Band gaps calculated for crystals that contain nitrogen

This memo collects calculated band gaps for 12 crystals that contain nitrogen. The calculations were run with HSE06@PBE in GPAW. The structures used here come from an earlier relaxation with PBEsol. The mean atomic mass in the table is not a result of the calculations. It follows directly from the formula.

| crystal | structure | band gap (eV) | mean atomic mass (u) |
|---|---|---|---|
| Ga3AlN4 | Cm | 3.764 | 37 |
| AlB2N3 | Cmc2_1 | 6.294 | 15 |
| Al4GaBN6 | Cm | 5.282 | 23 |
| Al3InN4 | Cm | 3.483 | 31 |
| Y3Al3In2N8 | Cm | 2.377 | 43 |
| RbCSN | Pbcm | 5.266 | 36 |
| YInN2 | P3m1 | 1.509 | 58 |
| SrSiN2 | P2_1/c | 4.293 | 36 |
| AlB2N3 | I-4m2 | 4.576 | 15 |
| In5B3N8 | Cmm2 | 1.384 | 45 |
| Sr2HN | R-3m | 2.930 | 48 |
| Ga3InC6N12 | R3 | 3.057 | 26 |

The band gap ranges from 1.384 eV for In5B3N8 to 6.294 eV for AlB2N3 (Cmc2_1). The band gap and the mean atomic mass mostly move in opposite directions. A crystal with a larger band gap usually has a lower mean atomic mass. Comparing RbCSN with Ga3InC6N12 shows an exception. The band gap of RbCSN is larger (5.266 eV against 3.057 eV), while its mean atomic mass is higher (36 u against 26 u). The 5 crystals that contain indium have a mean band gap of 2.362 eV. For the others, the mean is 4.629 eV.